For this report, the formation energy and mean nearest-neighbour distance of 13 crystals of space group P6_3/mmc that contain magnesium were calculated with PBEsol using Quantum ESPRESSO, and the results are collected in the following table. While the other values come from the calculations, the mean atomic mass is fixed by the formula of each crystal.

```
crystal  formation energy (eV/atom)  mean atomic mass (u)  mean nearest-neighbour distance (Å)
La2MgPb                      -0.222                   127                                3.017
MgGaAu2                      -0.449                   122                                2.698
Mg2HgPt                      -0.416                   111                                2.697
Na2MgPb                      -0.155                    69                                3.132
LaMg2                         0.008                    63                                3.233
BaMg2                        -0.103                    62                                3.379
MgReN2                       -0.449                    60                                2.131
Mg2Sn                        -0.157                    56                                2.959
CsMgCl3                      -2.043                    53                                2.713
MgZn2                        -0.138                    52                                2.679
Mg2Ge                        -0.147                    40                                2.813
CaMg2                        -0.120                    30                                3.225
MgVN2                        -1.106                    26                                2.056
```

There is a tendency in the table for a higher formation energy to go together with a larger mean nearest-neighbour distance, even if not every crystal fits it. When MgZn2 and La2MgPb are compared, the tendency is reversed: MgZn2 has the higher formation energy, -0.138 eV/atom against -0.222 eV/atom, yet its mean nearest-neighbour distance is smaller, 2.679 Å against 3.017 Å.